# Films with (010) faces, calculated electron affinity, ionisation energy and band gap

Calculations with rev-vdW-DF2 in CP2K gave electron affinity, ionisation energy and band gap for 14 films with (010) faces, as tabulated below. Crystal structures were relaxed beforehand with r2SCAN.

| crystal | crystal structure | film | electron affinity (eV) | ionisation energy (eV) | band gap (eV) |
|---|---|---|---|---|---|
| TaTlS3(010) | Pnma | 3.5 Å | 5.2 | 6.47 | 1.26 |
| Sr3As4(010) | Fdd2 | 8.9 Å | 2.8 | 3.43 | 0.65 |
| LiInSe2(010) | Pna2_1 | 12.6 Å | 4.4 | 6.16 | 1.78 |
| MgSiN2(010) | Pna2_1 | 16.2 Å | 2.7 | 5.74 | 3.00 |
| RuPSe(010) | P2_1/c | 5.9 Å | 4.9 | 5.08 | 0.22 |
| Al4GaSb5(010) | Imm2 | 10.9 Å | 4.2 | 4.86 | 0.62 |
| ScAl5N6(010) | C2/m | 8.8 Å | 4.0 | 4.83 | 0.82 |
| Sc3In2N5(010) | Immm | 9.1 Å | 3.0 | 4.26 | 1.27 |
| AlGa3PN3(010) | Cm | 5.0 Å | 4.3 | 5.55 | 1.29 |
| GaAlN2(010) | Cm | 4.7 Å | 4.0 | 5.58 | 1.57 |
| BaTiAg2S4(010) | I222 | 10.5 Å | 4.8 | 5.61 | 0.79 |
| GaIn2AsP2(010) | Imm2 | 18.4 Å | 4.4 | 5.08 | 0.64 |
| Al2GaAsP2(010) | Imm2 | 3.9 Å | 3.8 | 5.88 | 2.06 |
| Y2Si2O7(010) | P2_1/c | 10.8 Å | 2.6 | 6.61 | 4.02 |

In most pairs of crystals, the one with the larger band gap also has the higher ionisation energy. Sc3In2N5(010) and RuPSe(010) run against this tendency. Sc3In2N5(010) has the larger band gap, 1.27 eV against 0.22 eV, yet its ionisation energy is lower: 4.26 eV against 5.08 eV. Values of band gap range from 0.22 eV for RuPSe(010) to 4.02 eV for Y2Si2O7(010). For Sc3In2N5(010) and AlGa3PN3(010), band gap is nearly equal at 1.27 eV and 1.29 eV, while ionisation energy differs clearly, 4.26 eV against 5.55 eV.